For 18 films with (110) faces, ionisation energy, band gap and electron affinity were computed with HSE06@PBE, using GPAW, and are collected below. Structures were relaxed beforehand with r2SCAN.

| crystal | crystal structure | film | ionisation energy (eV) | band gap (eV) | electron affinity (eV) |
|---|---|---|---|---|---|
| GaP(110) | zinc blende | 5.8 Å | 5.9 | 1.1 | 4.8 |
| ZnO(110) | P4_2/mnm | 17.6 Å | 7.4 | 2.6 | 4.7 |
| CdHgS2(110) | Pmn2_1 | 14.6 Å | 6.3 | 1.7 | 4.6 |
| Zn3SO2(110) | Cmc2_1 | 10.2 Å | 7.5 | 3.2 | 4.4 |
| ZnSe(110) | zinc blende | 12.0 Å | 6.3 | 2.7 | 3.7 |
| Cs2SnCl6(110) | Fm-3m | 3.7 Å | 8.0 | 4.5 | 3.5 |
| SiGe2Sn(110) | I-42d | 8.4 Å, H-capped | 4.8 | 1.7 | 3.1 |
| Cs2Te3(110) | Cmc2_1 | 20.6 Å | 4.4 | 1.3 | 3.1 |
| ZnS(110) | zinc blende | 3.8 Å | 6.9 | 4.0 | 2.9 |
| ZnTe(110) | zinc blende | 4.3 Å | 5.9 | 3.2 | 2.7 |
| LiMgAs(110) | half-Heusler | 4.4 Å | 4.9 | 2.3 | 2.7 |
| BaWO4(110) | I4_1/amd | 11.3 Å | 8.2 | 6.0 | 2.2 |
| SnC(110) | zinc blende | 7.2 Å, H-capped | 5.0 | 2.9 | 2.1 |
| Li2Se(110) | antifluorite | 17.0 Å | 5.8 | 3.9 | 1.9 |
| LaSO(110) | Cmce | 5.4 Å | 4.7 | 3.2 | 1.4 |
| SrCl2(110) | fluorite | 12.2 Å | 7.1 | 5.8 | 1.3 |
| Li2SiO3(110) | Cmc2_1 | 14.0 Å | 7.0 | 5.8 | 1.2 |
| Cs2SiF6(110) | Fm-3m | 9.4 Å | 9.6 | 8.4 | 1.2 |

- Of all entries, Cs2SiF6(110) comes out with the largest band gap (8.4 eV) and GaP(110) with the smallest band gap (1.1 eV).
- There is a general tendency for a larger band gap to come with a smaller electron affinity.
- Not every pair follows the tendency. The band gap of Cs2SnCl6(110) is larger than that of SnC(110) (4.5 eV versus 2.9 eV), while its electron affinity of 3.5 eV is larger than the 2.1 eV of SnC(110).
- The 3 crystals that contain silicon have a mean band gap of 5.3 eV, against 3.2 eV for the rest.